**Results for crystals of space group I-42d: maximum zone-centre phonon frequency without LO shift, minimum optical phonon frequency, bulk modulus and lattice thermal conductivity at 300 K**

The table below lists maximum zone-centre phonon frequency without LO shift, minimum optical phonon frequency, bulk modulus and lattice thermal conductivity at 300 K for 9 crystals of space group I-42d, all calculated with PET-OMat-S in UPET.

```
crystal  max. phonon at Γ, no LO shift (cm⁻¹)  min. optical phonon at Γ (cm⁻¹)  bulk modulus (GPa)  lattice thermal conductivity at 300 K (W/(m K))
InCuSe2                                   197                            53.91                53.8                                              5.5
MgHgS2                                    341                            36.83                52.5                                              1.2
ScInN2                                    587                           131.47               125.5                                             33.3
Al2CO                                     786                           260.67               148.7                                             30.5
MgGeN2                                    709                           245.20               143.5                                             52.5
InBN2                                     799                           157.16               210.4                                             18.8
CdPbP2                                    289                            44.32                47.9                                             12.9
AlGaBi2                                   269                            33.09                35.3                                             12.6
ZnGeN2                                    713                           162.06               158.1                                             46.7
```

The lattice thermal conductivity at 300 K is highest for MgGeN2, at 52.5 W/(m K), and lowest for MgHgS2, at 1.2 W/(m K). In most cases a higher minimum optical phonon frequency goes along with a higher lattice thermal conductivity at 300 K.

Compare Al2CO with ZnGeN2: Al2CO has the higher minimum optical phonon frequency, 260.67 cm⁻¹ against 162.06 cm⁻¹, and still its lattice thermal conductivity at 300 K is lower, 30.5 W/(m K) against 46.7 W/(m K). Averaged over the 4 crystals that contain nitrogen, the lattice thermal conductivity at 300 K is 37.8 W/(m K). The others average 12.5 W/(m K).